The mean nearest-neighbour distance and surface energy of films with (100) faces from calculation

Collected below are the mean nearest-neighbour distance and surface energy of 10 films with (100) faces, obtained from PBEsol calculations carried out with Quantum ESPRESSO.

| crystal | crystal structure | film | mean nearest-neighbour distance (Å) | surface energy (J/m²) |
|---|---|---|---|---|
| Al2Ru(100) | I4/mmm | 12.5 Å | 2.56 | 2.71 |
| IrO2(100) | rutile | 9.0 Å | 1.95 | 2.27 |
| NiCu2(100) | Immm | 5.0 Å | 2.41 | 2.23 |
| HfSiO(100) | P4/nmm | 8.2 Å | 2.22 | 1.20 |
| BaLiGaP2(100) | I-4m2 | 6.0 Å | 2.53 | 1.06 |
| Ca4SbAsO(100) | I4mm | 11.4 Å | 2.56 | 0.91 |
| Al2BSbAs2(100) | Imm2 | 5.8 Å | 2.23 | 0.87 |
| ZrSiO4(100) | I-4m2 | 7.4 Å | 1.80 | 0.74 |
| ZrO2(100) | C2/m | 6.3 Å | 2.00 | 0.66 |
| NbVSe4(100) | Cmmm | 17.3 Å | 2.44 | 0.42 |

Despite an almost equal mean nearest-neighbour distance, 2.56 Å for Al2Ru(100) and 2.53 Å for BaLiGaP2(100), the two crystals show a distinctly different surface energy: 2.71 J/m² and 1.06 J/m², respectively. The mean nearest-neighbour distance gives little indication of the surface energy here.